## Table of distance to the site's neighbours, density of states near the Fermi level and change in volume per atom for point defects in crystals that contain antimony

Below are the distance to the site's neighbours, density of states near the Fermi level and change in volume per atom of 6 point defects in crystals that contain antimony. All values were calculated with PBEsol using the unnamed code.

\begin{tabular}{lrrrrr}
\hline
crystal & crystal structure & defect & mean distance to neighbours (Å) & DOS within 0.4 eV of the Fermi level (states/eV per atom) & change in volume (\%) \\
\hline
Sb & R-3m & 3.12\% Au & 2.898 & 0.358 & -2.442 \\
Pt2Bi3Sb & R-3 & Pb-doped, cell of 24 atoms & 2.865 & 0.377 & 0.681 \\
Cu3SbSe4 & I-42m & 8.33\% Pb & 2.852 & 0.447 & 4.547 \\
In2AuSb3 & Imm2 & Ge-doped, cell of 30 atoms & 2.674 & 0.458 & -1.003 \\
Ni3Cu3Sb2 & P-4m2 & 25\% Si & 2.543 & 0.556 & -4.013 \\
LaPd2Sb2 & P4/nmm & 12.5\% Ge & 2.480 & 0.436 & -1.691 \\
\hline
\end{tabular}

The largest distance to the site's neighbours in the table belongs to Sb with 3.12% Au (2.898 Å), the smallest to LaPd2Sb2 with 12.5% Ge (2.480 Å). Where the distance to the site's neighbours is larger, the density of states near the Fermi level tends to be lower. Against the tendency, Ge-doped In2AuSb3 has a larger distance to the site's neighbours than LaPd2Sb2 with 12.5% Ge (2.674 Å against 2.480 Å) and still a density of states near the Fermi level that is higher, 0.458 states/eV per atom against 0.436 states/eV per atom.